Ionisation energy and minimum direct gap of films with (11-20) faces that contain tellurium

The table lists the ionisation energy and minimum direct gap of 16 films with (11-20) faces that contain tellurium, calculated with HSE06 in VASP 6.6.1. The crystal structures were relaxed beforehand with PBEsol, a different method from the one used for these values.

| crystal | crystal structure | film | ionisation energy (eV) | minimum direct gap (eV) |
|---|---|---|---|---|
| Mg2TeS(11-20) | – | 9 Å, S at the surface | 6.6 | 3.584 |
| Cd3TeSeS(11-20) | P3m1 | 4.3 Å | 6.2 | 2.891 |
| LiInTe2(11-20) | P3m1 | 11.3 Å | 5.9 | 1.709 |
| CdHgTeS(11-20) | R3m | 6.6 Å | 5.9 | 1.808 |
| AlCuTe2(11-20) | P3m1 | 8.5 Å | 5.7 | 1.849 |
| HgTe(11-20) | wurtzite | 11.5 Å | 5.4 | 1.217 |
| Mg3Te2S(11-20) | P-3m1 | 8.0 Å | 5.4 | 1.874 |
| Pb2TeS(11-20) | R-3m | 4.4 Å | 5.2 | 2.208 |
| Ge2TeS(11-20) | R3m | 8.0 Å | 5.1 | 1.265 |
| CdPbTe2(11-20) | R-3m | 8.8 Å | 5.0 | 1.582 |
| ScInTeS(11-20) | – | 7 Å, Te at the surface | 5.0 | 1.456 |
| LiSbTe2(11-20) | R-3m | 4.3 Å | 4.9 | 1.928 |
| Ge4SnTe4S(11-20) | R3m | 4.2 Å | 4.9 | 1.117 |
| SnPbTe2(11-20) | R-3m | 9.0 Å | 4.8 | 1.089 |
| Sn2TeSe(11-20) | R-3m | 8.6 Å | 4.7 | 1.009 |
| PbTe(11-20) | – | 11 Å, Pb at the surface | 4.4 | 0.172 |

For the ionisation energy, the extremes are Mg2TeS(11-20) at 6.6 eV and PbTe(11-20) at 4.4 eV. A larger minimum direct gap mostly goes with a higher ionisation energy in this table. Against this tendency, LiSbTe2(11-20) has a larger minimum direct gap than HgTe(11-20) (1.928 eV against 1.217 eV) and still a lower ionisation energy (4.9 eV against 5.4 eV). Likewise, Pb2TeS(11-20) does not fit the pattern when set beside LiInTe2(11-20). Its minimum direct gap is larger (2.208 eV against 1.709 eV), yet the ionisation energy of Pb2TeS(11-20) is lower than that of LiInTe2(11-20), 5.2 eV against 5.9 eV. The 3 crystals that contain tin have a mean ionisation energy of 4.8 eV. For the others, the mean is 5.4 eV.